## Calculated band gap and formation energy for crystals of space group I-4 that contain nitrogen

Below, the band gap and formation energy of 10 crystals of space group I-4 that contain nitrogen are shown. These values were obtained from PBEsol calculations in CP2K. The mean atomic mass is fixed by the formula. It is not obtained from the calculations.

| crystal | band gap (eV) | mean atomic mass (u) | formation energy (eV/atom) |
|---|---|---|---|
| TlGe2BiN4 | 0.00 | 76.83 | 0.34 |
| Hf5SiN8 | 1.77 | 73.76 | −1.61 |
| TlGe2SbN4 | 0.00 | 65.93 | 0.38 |
| YTlGe2N4 | 0.74 | 61.82 | −0.29 |
| TlGe2AsN4 | 0.00 | 60.07 | 0.44 |
| Zr5SiN8 | 1.54 | 42.59 | −1.45 |
| SiGe5N8 | 2.13 | 35.95 | −0.25 |
| Mg2SiSnN4 | 2.24 | 31.43 | −0.81 |
| Al4GaN5 | 3.23 | 24.77 | −1.31 |
| SiC5N8 | 2.69 | 14.30 | 0.36 |

The crystals that contain thallium number 4. A mean band gap of 0.18 eV is found for them, against 2.27 eV for the rest. On the whole, the band gap is smaller in crystals whose mean atomic mass is higher. The trend is not without exceptions. Hf5SiN8 is an exception. Its mean atomic mass is higher than that of TlGe2AsN4 (73.76 u against 60.07 u). Yet its band gap, 1.77 eV, is larger than that of TlGe2AsN4, 0.00 eV.